You'll find 9 point defects in crystals that contain titanium listed below together with their outward shift of the neighbours and maximum shift of a host atom, each calculated with PET-OMat-S using UPET 0.3.1.

| crystal | crystal structure | defect | mean outward shift of neighbours (Å) | max. shift of a host atom (Å) |
|---|---|---|---|---|
| TiAlC2 | R-3m | Al-on-Ti antisite, cell of 28 atoms | 0.01 | 0.02 |
| Ti3Al | P6_3/mmc | Al vacancy, cell of 23 atoms | 0.02 | 0.03 |
| Ti3Al8Mo | Imm2 | Ti-on-Al antisite (site 1 of 8), cell of 24 atoms | 0.00 | 0.03 |
| Ti5Ni4P4 | I4/m | Ni-on-P antisite, cell of 26 atoms | 0.01 | 0.06 |
| TiAl6W | C2/m | Ti-on-Al antisite (next to 8 Al, 1 Ti and 3 W), cell of 24 atoms | -0.01 | 0.06 |
| HfTi2NbN4 | P3m1 | Hf vacancy, cell of 31 atoms | 0.06 | 0.07 |
| Ba3ZrTi2O9 | Amm2 | Ba vacancy (site 1 of 2), cell of 29 atoms | 0.05 | 0.10 |
| Ti3VSi4 | Pmmm | Si-on-V antisite, cell of 32 atoms | 0.04 | 0.22 |
| TiVO4 | P-42_1m | O vacancy (next to 2 Ti and 1 V), cell of 23 atoms | 0.27 | 0.34 |

There is a general tendency for the outward shift of the neighbours to be larger where the maximum shift of a host atom is larger. Take the Ti-on-Al antisite in TiAl6W and the Al-on-Ti antisite in TiAlC2, which do not fit: the maximum shift of a host atom of the Ti-on-Al antisite in TiAl6W is larger (0.06 Å, against 0.02 Å for the Al-on-Ti antisite in TiAlC2), whilst its outward shift of the neighbours is smaller (-0.01 Å, against 0.01 Å).

Comparing the Si-on-V antisite in Ti3VSi4 with the Hf vacancy in HfTi2NbN4 turns up another exception. The maximum shift of a host atom of the Si-on-V antisite in Ti3VSi4 is larger at 0.22 Å, against 0.07 Å for the Hf vacancy in HfTi2NbN4, whereas its outward shift of the neighbours is smaller, at 0.04 Å against 0.06 Å. The outward shift of the neighbours ranges from -0.01 Å for the Ti-on-Al antisite in TiAl6W up to 0.27 Å for the O vacancy in TiVO4.